**Table of formation energy, volume per atom and density of states near the Fermi level: crystals of space group R3m**

The formation energy, volume per atom and density of states near the Fermi level of 9 crystals of space group R3m were computed with VASP 6.6.1, using PBE, and are shown in the following table.

| crystal | formation energy (eV/atom) | volume per atom (Å³) | DOS within 0.2 eV of the Fermi level (states/eV per atom) |
|---|---|---|---|
| SiPb3 | 0.389 | 37.2 | 0.3 |
| Ga3In2Sb4P | −0.109 | 30.7 | 0.1 |
| Ga2Sb3AsP4 | 0.061 | 29.3 | 0.2 |
| SrAu4TeC | 0.257 | 21.9 | 0.6 |
| Cu4TeSeS2 | −0.125 | 20.2 | 0.8 |
| Mn2NiAuSb2 | −0.089 | 19.7 | 0.2 |
| Si7C | 0.222 | 17.9 | 0.1 |
| Hf2Mo2C3 | −0.437 | 12.8 | 0.6 |
| HfMoCN | −0.777 | 11.2 | 0.4 |

There is a tendency for the volume per atom to be larger when the formation energy is higher. The tendency does not hold for Si7C and Ga3In2Sb4P. With 0.222 eV/atom against −0.109 eV/atom, Si7C has the higher formation energy, but with 17.9 Å³ against 30.7 Å³, its volume per atom is smaller. No crystal in the table exceeds the formation energy of SiPb3, which is 0.389 eV/atom, and none falls below that of HfMoCN, which is −0.777 eV/atom.